Computed entropy at 298 K, bulk modulus and density for crystals of space group Im-3m

I've put the entropy at 298 K, bulk modulus and density of 15 crystals of space group Im-3m into the table below. The figures come from PBEsol calculations run in Quantum ESPRESSO 7.5.

| crystal | entropy at 298 K (J/(K·mol of atoms)) | bulk modulus (GPa) | density (g/cm³) |
|---|---|---|---|
| TiRu4Si3 | 24 | 276.8 | 8.819 |
| Al3Ru4Si | 25 | 238.2 | 8.286 |
| Ti3Ru4Si | 25 | 248.6 | 8.813 |
| Al4Rh3Ir | 26 | 221.6 | 9.577 |
| Al4RhIr3 | 27 | 238.4 | 12.281 |
| ScTi3Ru4 | 27 | 214.8 | 8.483 |
| Mg4AuRh3 | 30 | 121.7 | 8.295 |
| Sc3ZrRu4 | 31 | 169.9 | 8.142 |
| TaW7 | 33 | 314.1 | 19.214 |
| Nb7Au | 34 | 194.2 | 10.183 |
| Sc4Cu3Ag | 39 | 98.6 | 5.764 |
| Ta7W | 40 | 220.2 | 17.383 |
| Mg3CdAg4 | 40 | 80.0 | 7.209 |
| Y4CuIr3 | 41 | 127.1 | 10.609 |
| Mg4TlAg3 | 41 | 64.1 | 6.872 |

Broadly, the higher the entropy at 298 K, the lower the bulk modulus, though the rule is not strict. Take TaW7 and Al4Rh3Ir, which do not fit: the entropy at 298 K of TaW7 is higher (33 J/(K·mol of atoms), against 26 J/(K·mol of atoms) for Al4Rh3Ir), whilst its bulk modulus is higher (314.1 GPa, against 221.6 GPa).